**Calculated distance to the site's neighbours and change in volume per atom of point defects in crystals that contain lithium**

Below, the distance to the site's neighbours and change in volume per atom are listed for 9 point defects in crystals that contain lithium. These values were obtained from calculations with MACE-MPA-0 in MACE.

| crystal | crystal structure | defect | mean distance to neighbours (Å) | change in volume (%) |
|---|---|---|---|---|
| KLiTe | P4/nmm | Ba-doped, cell of 24 atoms | 3.5437 | 0.70 |
| LiMg7 | P-6m2 | 11.1% Zr | 3.1601 | 0.22 |
| Li | R-3m | Sc-doped, cell of 48 atoms | 3.1019 | 0.35 |
| BaLiP | P-62m | C-doped, cell of 27 atoms | 3.1012 | −0.47 |
| NaLi4Ag3S4 | P-43m | 25% Pb | 2.9186 | 14.18 |
| LiTaO3 | Cmcm | 16.7% F | 2.7367 | 11.37 |
| Li2PNO6 | R32 | 7.14% Pt | 2.3939 | 2.25 |
| Li3NbS4 | P-43m | Cu-doped, cell of 32 atoms | 2.3839 | −3.28 |
| Li8ZrO6 | R-3 | 8.33% N | 2.1021 | 1.83 |

When the crystals are compared by change in volume per atom and by distance to the site's neighbours, no clear connection between the two is found. For the 3 crystals that contain oxygen, the mean distance to the site's neighbours is 2.4109 Å. For the remaining ones, it is 3.0349 Å. Of all crystals listed, Ba-doped KLiTe has the largest distance to the site's neighbours, at 3.5437 Å, and Li8ZrO6 with 8.33% N the smallest, at 2.1021 Å.